### Results for crystals of four elements: shear moduli

This table lists the shear moduli of 11 crystals of four elements, calculated with PET-OMAD-S in UPET. No calculation is needed for the mean atomic mass, since the formula fixes it.

| crystal | structure | mean atomic mass (u) | shear modulus (GPa) |
|---|---|---|---|
| HfTaNbC3 | Imm2 | 81 | 156.75 |
| NbAlWN3 | P-62m | 58 | 142.68 |
| Y3Sc2AlN6 | P3m1 | 39 | 120.23 |
| Ga3InB2P6 | P-4m2 | 44 | 54.28 |
| Al2Cu2Se3S | C2 | 56 | 27.91 |
| Zn3CdSeS3 | Cm | 60 | 26.57 |
| ZnCdTeSe | R3m | 96 | 18.08 |
| InAg4Au2Sn | P3m1 | 132 | 15.07 |
| CsLaAsCl | R3m | 96 | 13.28 |
| Cs2InAuBr6 | P4/mmm | 106 | 12.47 |
| KAu3IN | P3m1 | 128 | 7.86 |

HfTaNbC3 comes out on top for shear modulus with 156.75 GPa, while KAu3IN sits at the bottom with 7.86 GPa. In most cases, the crystals with a higher mean atomic mass show a lower shear modulus. Compare HfTaNbC3 with Ga3InB2P6. Although the mean atomic mass of HfTaNbC3 is higher (81 u against 44 u), its shear modulus is higher, at 156.75 GPa against 54.28 GPa. The 3 crystals that contain aluminium have a mean shear modulus of 96.94 GPa, the others one of 38.05 GPa.